For 8 crystals of three elements, the band gaps were calculated with HSE06 using the unnamed code, and the results are given in the table. The geometries used here had been obtained beforehand by relaxation with r2SCAN+D3(BJ). It should be kept in mind that the mean atomic mass follows from the formula and is not a calculated result.

```
crystal         mean atomic mass (u)  band gap (eV)
NbBr3O (C2/m)                     70          2.197
ZrSeS (P2/m)                      67          1.142
WMoS4 (P-3m1)                     68          1.353
Au2SO4 (Fddd)                     70          2.292
SnBr2F2 (Cmmm)                    63          2.612
SbBr3O (C2/m)                     75          0.762
AlBN2 (Imm2)                      16          3.620
VMoO5 (P4/n)                      32          2.431
```

Values of the band gap range from 0.762 eV for SbBr3O to 3.620 eV for AlBN2. Crystals with a larger band gap tend to have a lower mean atomic mass. The tendency does not hold for Au2SO4 and ZrSeS. With a band gap of 2.292 eV, Au2SO4 exceeds ZrSeS (1.142 eV), but its mean atomic mass, 70 u, is higher than that of ZrSeS, 67 u.